# Point defects in crystals that contain zirconium, calculated distance to the site's neighbours and change in volume per atom

The table below lists the distance to the site's neighbours and change in volume per atom of 12 point defects in crystals that contain zirconium, calculated with PBE+D3(BJ) in GPAW 26.7.0.

```json
[
  {"crystal": "ZrHfTe2Se2", "crystal structure": "P3m1", "defect": "La-doped, cell of 24 atoms", "mean distance to neighbours (Å)": 2.993, "change in volume (%)": 3.56},
  {"crystal": "ZrHfSe4", "crystal structure": "P-3m1", "defect": "I-doped, cell of 36 atoms", "mean distance to neighbours (Å)": 2.976, "change in volume (%)": 1.11},
  {"crystal": "ZrSn4Se2S8", "crystal structure": "P3m1", "defect": "8.33% Bi", "mean distance to neighbours (Å)": 2.778, "change in volume (%)": 0.92},
  {"crystal": "ZrHf2Se3S3", "crystal structure": "P3m1", "defect": "Y-doped, cell of 36 atoms", "mean distance to neighbours (Å)": 2.719, "change in volume (%)": 0.24},
  {"crystal": "Zr2Sn2SeS7", "crystal structure": "P3m1", "defect": "16.7% Sb", "mean distance to neighbours (Å)": 2.629, "change in volume (%)": 0.20},
  {"crystal": "ZrSeS", "crystal structure": "P3m1", "defect": "Sb-doped, cell of 27 atoms", "mean distance to neighbours (Å)": 2.957, "change in volume (%)": -0.46},
  {"crystal": "ZrHf2S6", "crystal structure": "P-3m1", "defect": "As-doped, cell of 36 atoms", "mean distance to neighbours (Å)": 2.695, "change in volume (%)": -0.55},
  {"crystal": "Zr2SeS3", "crystal structure": "P3m1", "defect": "8.33% As", "mean distance to neighbours (Å)": 2.658, "change in volume (%)": -0.59},
  {"crystal": "ZrTiSe2S2", "crystal structure": "P3m1", "defect": "12.5% As, −3% biaxial strain in the (0001) plane", "mean distance to neighbours (Å)": 2.723, "change in volume (%)": -1.05},
  {"crystal": "Zr2TiSe3S3", "crystal structure": "P3m1", "defect": "Sc-doped, cell of 36 atoms", "mean distance to neighbours (Å)": 2.600, "change in volume (%)": -1.09},
  {"crystal": "ZrSn2S6", "crystal structure": "P-3m1", "defect": "Ta-doped, cell of 36 atoms", "mean distance to neighbours (Å)": 2.488, "change in volume (%)": -1.55},
  {"crystal": "ZrHf2Se6", "crystal structure": "P-3m1", "defect": "16.7% P", "mean distance to neighbours (Å)": 2.603, "change in volume (%)": -4.08}
]
```

As a tendency, a larger change in volume per atom went with a larger distance to the site's neighbours in this table. The trend did not hold for Zr2Sn2SeS7 with 16.7% Sb and ZrTiSe2S2 with 12.5% As: Zr2Sn2SeS7 with 16.7% Sb had the larger change in volume per atom (0.20 %, against -1.05 % for ZrTiSe2S2 with 12.5% As), but its distance to the site's neighbours, 2.629 Å, was smaller than that of ZrTiSe2S2 with 12.5% As, 2.723 Å. The distance to the site's neighbours ranged from 2.488 Å for Ta-doped ZrSn2S6 to 2.993 Å for La-doped ZrHfTe2Se2.